The table below lists the volume per atom and density of 14 crystals of two elements, all calculated with revPBE+D4 in GPAW.

```
crystal    structure  volume per atom (Å³)  density (g/cm³)
CsI        CsCl type                  50.8              4.2
CdTe     zinc blende                  34.2              5.8
YSb        rock salt                  28.8              6.1
ZnSe     zinc blende                  22.5              5.3
BeTe     zinc blende                  21.7              5.2
WS2         P6_3/mmc                  16.9              8.1
BeSe     zinc blende                  16.7              4.4
ScF3       ReO3 type                  16.5              2.6
MoS2           P-3m1                  16.3              5.4
GaN         wurtzite                  11.7              6.0
BP          wurtzite                  11.2              3.1
SiC         wurtzite                  10.2              3.2
MgB2          P6/mmm                   9.2              2.8
NbB2          P6/mmm                   8.9              7.1
```

Knowing the volume per atom of a crystal here tells you little about its density. It helps to keep one relation in mind: density is mean atomic mass divided by volume per atom. Mass in u over volume in Å³, times 1.6605, gives g/cm³. With 16.9 Å³ and 16.7 Å³, WS2 and BeSe are almost twins in volume per atom. Their density is another matter: 8.1 g/cm³ for WS2, 4.4 g/cm³ for BeSe.